Computed ionisation energy and minimum direct gap for films that contain aluminium

Here we collect the ionisation energy and minimum direct gap of 10 films that contain aluminium. Every value was calculated with PBE+D3(BJ), using CP2K 2026.2. For the geometry, we relied on structures that had already been relaxed with PBEsol.

```
crystal            crystal structure    film  ionisation energy (eV)  minimum direct gap (eV)
AlBiO3(11-20)                    R-3  10.1 Å                   5.901                     2.58
AlN(10-10)                  wurtzite   5.4 Å                   5.753                     2.67
AlGaS3(010)                       Cm   5.4 Å                   5.739                     1.72
AlInAg2Se4(100)                  I-4   9.0 Å                   5.702                     0.75
Al2InP3(010)                    Imm2  11.9 Å                   5.607                     1.73
AlInP2(010)                       Cm   8.0 Å                   5.584                     1.90
AlGa2P3(100)                   I-4m2   5.8 Å                   5.523                     0.67
GaAlN2(100)                   Pmn2_1   4.7 Å                   5.508                     1.71
AlGa4P5(100)                   I-4m2   5.8 Å                   5.438                     0.70
AlGa3In2N6(10-10)               P31m   9.9 Å                   5.410                     1.25
```

A higher ionisation energy mostly goes with a larger minimum direct gap here, although the trend is not strict. AlGa2P3(100) goes against this: its ionisation energy is higher than that of AlGa3In2N6(10-10) (5.523 eV against 5.410 eV), yet its minimum direct gap is smaller (0.67 eV against 1.25 eV). AlN(10-10) and AlGaS3(010) have nearly the same ionisation energy (5.753 eV and 5.739 eV), but their minimum direct gap differs clearly (2.67 eV against 1.72 eV). If we split the table, the 5 crystals that contain gallium come to a mean ionisation energy of 5.524 eV, against 5.709 eV for all others. The ionisation energy ranges from 5.410 eV for AlGa3In2N6(10-10) up to 5.901 eV for AlBiO3(11-20).